Net spin moment per atom, surface energy and work function across films that contain chromium

Here we have 8 films that contain chromium, and for each one the table lists the net spin moment per atom, surface energy and work function, which we calculated with PBE in CP2K.

```
crystal	crystal structure	film	net moment per atom (μB)	surface energy (J/m²)	work function (eV)
Zn2CrTe3(010)	Imm2	6.6 Å	0.667	0.3	4.89
CrAuS2(11-20)	R-3m	5.3 Å	0.750	0.7	5.14
CrCuS2(11-20)	R3m	5.3 Å	0.750	0.6	5.07
CrGeTe2(001)	Pnnm	6.1 Å	1.004	0.5	4.57
CrSb2(010)	Pnnm	6.9 Å	1.152	0.7	4.80
CrSb(11-20)	NiAs type	8.0 Å	1.534	1.0	4.68
BaCr2As2(101)	I4/mmm	3.9 Å	1.600	0.7	3.74
CrTe(10-10)	NiAs type	7.2 Å	2.000	0.4	4.49
```

For net spin moment per atom, the two ends are CrTe(10-10) at 2.000 μB and Zn2CrTe3(010) at 0.667 μB. Now compare work function with net spin moment per atom: crystals with a larger work function mostly have a smaller net spin moment per atom. If you compare CrAuS2(11-20) with Zn2CrTe3(010), it goes against the trend. CrAuS2(11-20) has the larger work function (5.14 eV against 4.89 eV), and still its net spin moment per atom (0.750 μB) is larger than that of Zn2CrTe3(010) (0.667 μB).